**A worked example: volume per atom and Drude plasma energy in elemental crystals**

Here we look at 15 elemental crystals. For each one, the volume per atom and Drude plasma energy were computed with PBEsol, using the unnamed plane-wave code, and the results are collected in the table.

```
crystal  structure  volume per atom (Å³)  Drude plasma energy (eV)
Nb             fcc                  18.1                      8.33
Al             bcc                  16.5                     13.59
In            Cmcm                  25.8                     10.10
In             hcp                  25.8                     10.13
Rh             fcc                  13.5                     10.23
Ir             fcc                  14.0                     10.75
Nb            Fddd                  17.8                      7.97
Ir             hcp                  14.1                      9.39
In          I4/mmm                  25.5                     10.56
Nb             bcc                  17.5                      9.42
Ir        P4_2/mnm                  14.3                      6.37
Al             fcc                  16.2                     12.45
In            R-3m                  25.6                      9.79
Au             fcc                  17.0                      8.94
Al             hcp                  16.3                     12.77
```

- For Ir (hcp), the volume per atom is 14.1 Å³ and the Drude plasma energy is 9.39 eV. For Ir (P4_2/mnm), the volume per atom is 14.3 Å³, close to that of Ir (hcp), but the Drude plasma energy is 6.37 eV.
- Plotting Drude plasma energy against volume per atom for these crystals would give no clear trend.
- The 4 crystals that contain indium have a mean volume per atom of 25.7 Å³. For the others the mean is 15.9 Å³.